The table below lists the lattice parameter c, volume per atom and formation energy of 8 crystals of space group I4_1/a that contain oxygen, all calculated with PBE+U in VASP 6.6.1.

| crystal | c (Å) | volume per atom (Å³) | formation energy (eV/atom) |
|---|---|---|---|
| BiVO4 | 11.735 | 13.2 | -2.14 |
| La2V2O7 | 10.418 | 12.9 | -3.17 |
| Ho2Cr2O7 | 10.014 | 11.4 | -2.98 |
| ScFe2O4 | 9.896 | 10.8 | -2.22 |
| V2HgO4 | 8.810 | 12.8 | -1.98 |
| V2CdO4 | 8.725 | 12.4 | -2.24 |
| V2ZnO4 | 8.485 | 11.2 | -2.36 |
| ZnNi2O4 | 8.123 | 10.2 | -1.24 |

The largest volume per atom belongs to BiVO4 (13.2 Å³), the smallest to ZnNi2O4 (10.2 Å³). Crystals with a larger volume per atom mostly have a larger lattice parameter c as well, though not in every case. This does not hold for V2HgO4 and Ho2Cr2O7, though: the volume per atom of V2HgO4 is larger (12.8 Å³ compared with 11.4 Å³), yet its lattice parameter c is smaller than that of Ho2Cr2O7 (8.810 Å compared with 10.014 Å). 5 of the crystals contain vanadium. Their volume per atom averages 12.5 Å³, while the others come to 10.8 Å³. With only one element changing down its group, the volume per atom goes up step by step: V2ZnO4 11.2 Å³, V2CdO4 12.4 Å³, V2HgO4 12.8 Å³.